**Table of density of states near the Fermi level and change in volume per atom: copper-doped crystals**

The table lists 10 copper-doped crystals with their density of states near the Fermi level and change in volume per atom, all calculated with PBEsol in the unnamed plane-wave code.

<table>
<tr><th>crystal</th><th>crystal structure</th><th>defect</th><th>DOS within 0.4 eV of the Fermi level (states/eV per atom)</th><th>change in volume (%)</th></tr>
<tr><td>Ti</td><td>hcp</td><td>Cu-doped, cell of 36 atoms</td><td>1.260</td><td>-0.970</td></tr>
<tr><td>CrB</td><td>Cmcm</td><td>Cu-doped, cell of 24 atoms</td><td>0.642</td><td>0.549</td></tr>
<tr><td>CrMo3N4</td><td>P-6m2</td><td>Cu-doped, cell of 32 atoms</td><td>0.479</td><td>1.079</td></tr>
<tr><td>TiAg</td><td>P4/nmm</td><td>Cu-doped, cell of 32 atoms</td><td>0.574</td><td>-0.911</td></tr>
<tr><td>CoRu</td><td>P4/mmm</td><td>Cu-doped, cell of 32 atoms</td><td>1.434</td><td>-0.462</td></tr>
<tr><td>Ag3Au</td><td>I4/mmm</td><td>Cu-doped, cell of 32 atoms</td><td>0.269</td><td>-0.907</td></tr>
<tr><td>NiSi</td><td>Pmmn</td><td>Cu-doped, cell of 32 atoms</td><td>0.311</td><td>0.609</td></tr>
<tr><td>AlPt</td><td>P2_13</td><td>Cu-doped, cell of 32 atoms</td><td>0.128</td><td>-0.360</td></tr>
<tr><td>MnCo7</td><td>R-3m</td><td>Cu-doped, cell of 32 atoms</td><td>1.298</td><td>0.195</td></tr>
<tr><td>SrNi2Ge</td><td>P6_3/mmc</td><td>Cu-doped, cell of 32 atoms</td><td>0.599</td><td>0.409</td></tr>
</table>

There is no clear connection here between the change in volume per atom and the density of states near the Fermi level. The density of states near the Fermi level is highest for Cu-doped CoRu (1.434 states/eV per atom) and lowest for Cu-doped AlPt (0.128 states/eV per atom).